Crystals of space group R3m that contain phosphorus: computed elastic constant C33, minimum direct gap and elastic constant C13

The table below lists the elastic constant C33, minimum direct gap and elastic constant C13 of 8 crystals of space group R3m that contain phosphorus, calculated with PBEsol in Quantum ESPRESSO.

| crystal | C33 (GPa) | minimum direct gap (eV) | C13 (GPa) |
|---|---|---|---|
| B2SbP | 319.9 | 1.539 | 42.37 |
| Al4AsP3 | 160.0 | 2.126 | 44.46 |
| Al5As4P | 145.5 | 1.946 | 39.31 |
| AlInP2 | 144.7 | 1.525 | 42.51 |
| Al7As6P | 144.4 | 1.903 | 39.14 |
| ScGaAsP | 121.7 | 1.180 | 48.51 |
| SrPH | 63.3 | 1.534 | 24.72 |
| BaPH | 46.8 | 1.022 | 23.75 |

The largest minimum direct gap in the table is found for Al4AsP3 (2.126 eV), and the smallest minimum direct gap for BaPH (1.022 eV). A larger minimum direct gap mostly goes together with a higher elastic constant C33 in this table. A counterexample is given by Al5As4P and B2SbP. Although Al5As4P has the larger minimum direct gap (1.946 eV against 1.539 eV), a lower elastic constant C33 is obtained for it (145.5 GPa against 319.9 GPa). Of the crystals listed, 4 contain aluminium. Their mean minimum direct gap is 1.875 eV, against 1.319 eV for the remainder. Similar minimum direct gap does not mean similar elastic constant C33 here: B2SbP and SrPH are at 1.539 eV and 1.534 eV in minimum direct gap, but at 319.9 GPa and 63.3 GPa in elastic constant C33.